## Calculated distance to the site's neighbours, substitution energy and change in volume per atom for copper-doped crystals

For 12 copper-doped crystals, distance to the site's neighbours, substitution energy and change in volume per atom were calculated with PET-OMat-S using UPET and are tabulated below.

| crystal | crystal structure | defect | mean distance to neighbours (Å) | substitution energy (eV) | change in volume (%) |
|---|---|---|---|---|---|
| Sr2NCl | R-3m | Cu-doped, cell of 28 atoms | 2.135 | 2.894 | -2.297 |
| MgCd5Te6 | P3m1 | Cu-doped, cell of 36 atoms | 2.628 | 0.996 | -1.877 |
| HfO2 | Pca2_1 | Cu-doped, cell of 24 atoms | 2.179 | 11.414 | -1.209 |
| AgAu3 | Cu3Au type | Cu-doped, cell of 32 atoms | 2.883 | 0.155 | -0.997 |
| Co3IrSi4 | R3 | Cu-doped, cell of 32 atoms | 2.576 | 1.522 | -0.715 |
| ZnS | P6_3mc | Cu-doped, cell of 36 atoms | 2.315 | 1.531 | -0.493 |
| ThGaIr | P-62m | Cu-doped, cell of 27 atoms | 2.954 | 1.669 | -0.339 |
| Mg2ZnO3 | P-3m1 | Cu-doped, cell of 36 atoms | 2.075 | 2.128 | -0.275 |
| MgCdSn2O6 | R3 | Cu-doped, cell of 40 atoms | 2.193 | 5.250 | 0.162 |
| Zr4Co7Si6 | Im-3m | Cu-doped, cell of 34 atoms | 2.615 | 1.031 | 1.113 |
| MnNiSb | half-Heusler | Cu-doped, cell of 24 atoms | 2.617 | 0.835 | 1.338 |
| CoNi3Si8 | Cmmm | Cu-doped, cell of 24 atoms | 2.405 | 1.705 | 1.453 |

A larger distance to the site's neighbours tends to go with a lower substitution energy, with some exceptions. The trend does not hold for Cu-doped ThGaIr and Cu-doped Zr4Co7Si6. Cu-doped ThGaIr has the larger distance to the site's neighbours, 2.954 Å against 2.615 Å, but its substitution energy is higher, 1.669 eV against 1.031 eV. Likewise, Cu-doped HfO2 has a larger distance to the site's neighbours than Cu-doped Mg2ZnO3 (2.179 Å against 2.075 Å), and its substitution energy (11.414 eV) is nonetheless higher than that of Cu-doped Mg2ZnO3 (2.128 eV). The defects are neutral, and their energies refer to atoms exchanged with the pure elements.